### Table of mean nearest-neighbour distances for crystals of space group Fmm2

The table below lists the mean nearest-neighbour distances of 6 crystals of space group Fmm2, calculated with revTPSS in VASP. The mean atomic mass follows from the formula alone and is not computed.

```
crystal,mean atomic mass (u),mean nearest-neighbour distance (Å)
TiTaAl9Ni,44,2.68
TiTaAl9W,55,2.68
TaNb7N8,59,2.22
Cs2Ga2Br3Cl3,75,2.78
Cs2In2Br3Cl3,84,2.92
Cs2Tl2Br3Cl3,102,2.97
```

- Crystals with a larger mean nearest-neighbour distance tend to have a higher mean atomic mass as well.
- The trend does not hold for every pair. TiTaAl9Ni has the larger mean nearest-neighbour distance (2.68 Å against 2.22 Å), yet its mean atomic mass is lower than that of TaNb7N8 (44 u against 59 u).
- The mean nearest-neighbour distance is largest for Cs2Tl2Br3Cl3 and smallest for TaNb7N8, at 2.97 Å and 2.22 Å respectively.